Calculations with CP2K 2026.2 at the LDA level have now been completed for 10 crystals that contain manganese, and the table gives their degree of spin polarisation near the Fermi level and maximum atomic spin moment. Relaxation of the structures had been done with PBEsol before this step. Only the mean atomic mass does not come from the calculations, since it follows directly from the formula.

\begin{tabular}{lrrrr}
\hline
crystal & structure & mean atomic mass (u) & degree of spin polarisation (\%) & max. spin moment of an atom (μB) \\
\hline
MnCrAs2 & Pnnm & 64.19 & 0.7 & 2.929 \\
MnNi3 & Cu3Au type & 57.75 & 4.2 & 3.299 \\
La2TiMnS6 & Fm-3m & 57.30 & 7.7 & 3.132 \\
MnNi2Ge & Heusler & 61.24 & 24.0 & 3.583 \\
MnSn & P2\_13 & 86.82 & 26.5 & 2.744 \\
Mn3Co3Si2 & P-4m2 & 49.72 & 32.0 & 2.517 \\
Mn2CdSi & P4/mmm & 62.59 & 43.9 & 2.481 \\
Mn2As & P4/nmm & 61.60 & 47.9 & 3.124 \\
MnNiP & P-62m & 48.20 & 59.0 & 2.506 \\
Cs2MnAgF6 & Fm-3m & 54.26 & 100.0 & 3.916 \\
\hline
\end{tabular}

The largest maximum atomic spin moment in the table belongs to Cs2MnAgF6, at 3.916 μB, and the smallest to Mn2CdSi, at 2.481 μB. Across these crystals, degree of spin polarisation near the Fermi level does not follow maximum atomic spin moment in any obvious way. Although La2TiMnS6 and Mn2As have nearly the same maximum atomic spin moment (3.132 μB and 3.124 μB), their degrees of spin polarisation near the Fermi level differ clearly, at 7.7 % and 47.9 %.